Computed volume per atom, elastic constant C12 and maximum zone-centre phonon frequency without LO shift in crystals that contain sulfur

The following table gives the volume per atom, elastic constant C12 and maximum zone-centre phonon frequency without LO shift of 10 crystals that contain sulfur. Every value in it was calculated with LDA in CP2K 2026.2.

```
crystal,volume per atom (Å³),C12 (GPa),"max. phonon at Γ, no LO shift (cm⁻¹)"
Ge2SeS (R-3m),19.75,29.19,202.8
Bi2TeSeS (R3m),28.04,26.34,205.5
In2GeTe3S (R3m),26.36,34.95,209.2
Ge2SnS3 (P3m1),20.31,28.88,261.9
CdHg2Te2S (P3m1),30.59,39.06,265.8
Hg5Se2S3 (I-4m2),26.09,40.52,268.0
Sn4Se3S5 (P3m1),22.76,34.90,339.7
Zn5Te2S3 (R3m),22.00,46.32,340.9
Ga2CdS4 (spinel),19.53,78.94,401.4
TiMoS4 (P-6m2),17.25,67.27,449.2
```

- Where the elastic constant C12 is higher, the maximum zone-centre phonon frequency without LO shift is mostly higher as well.
- Compare CdHg2Te2S and Sn4Se3S5. The elastic constant C12 is 39.06 GPa for CdHg2Te2S and 34.90 GPa for Sn4Se3S5, the maximum zone-centre phonon frequency without LO shift 265.8 cm⁻¹ and 339.7 cm⁻¹. Here the crystal with the higher elastic constant C12 has the lower maximum zone-centre phonon frequency without LO shift, contrary to the trend.
- A near match in elastic constant C12, 34.95 GPa for In2GeTe3S and 34.90 GPa for Sn4Se3S5, does not carry over to the maximum zone-centre phonon frequency without LO shift, which is 209.2 cm⁻¹ and 339.7 cm⁻¹.